# Calculated surface energy, mean nearest-neighbour distance, work function and band gap of films with (11-20) faces

Calculations with r2SCAN in VASP 6.6.1 provide the surface energy, mean nearest-neighbour distance, work function and band gap of the 12 films with (11-20) faces shown in the table below.

| crystal | crystal structure | film | surface energy (J/m²) | mean nearest-neighbour distance (Å) | work function (eV) | band gap (eV) |
|---|---|---|---|---|---|---|
| MoB2(11-20) | P6/mmm | 13.6 Å | 2.20 | 1.9503 | 5.3 | 0.00 |
| NiS(11-20) | NiAs type | 5.1 Å | 0.58 | 2.2302 | 5.2 | 0.00 |
| PdTeSe(11-20) | P3m1 | 7.8 Å | 0.68 | 2.5780 | 4.7 | 0.00 |
| CoNiSi4(11-20) | R-3m | 3.8 Å | 1.67 | 2.2751 | 4.7 | 0.00 |
| Al4CuRu(11-20) | R-3m | 8.1 Å | 1.48 | 2.4524 | 4.5 | 0.00 |
| Pb2SeS(11-20) | R-3m | 6.5 Å | 0.61 | 2.8838 | 4.4 | 0.00 |
| NiAg(11-20) | WC type | 5.4 Å | 1.22 | 2.4573 | 4.2 | 0.00 |
| HfMoN2(11-20) | P-6m2 | 7.3 Å | 2.38 | 2.1135 | 4.1 | 0.00 |
| NbN(11-20) | WC type | 7.3 Å | 3.17 | 2.1437 | 4.1 | 0.00 |
| ZrVC2(11-20) | R-3m | 4.7 Å | 3.11 | 2.0778 | 3.8 | 0.00 |
| ZrNbC2(11-20) | R-3m | 9.6 Å | 3.29 | 2.1651 | 3.3 | 0.00 |
| Lu(11-20) | hcp | 10.4 Å | 1.23 | 3.3338 | 3.2 | 0.00 |

The table shows a broad inverse tendency: where the mean nearest-neighbour distance is larger, the surface energy is usually lower. One departure concerns ZrNbC2(11-20) and MoB2(11-20). With a mean nearest-neighbour distance of 2.1651 Å, ZrNbC2(11-20) exceeds MoB2(11-20) (1.9503 Å), while its surface energy, at 3.29 J/m², is higher than that of MoB2(11-20), at 2.20 J/m². The surface energy is highest for ZrNbC2(11-20), at 3.29 J/m², and lowest for NiS(11-20), at 0.58 J/m².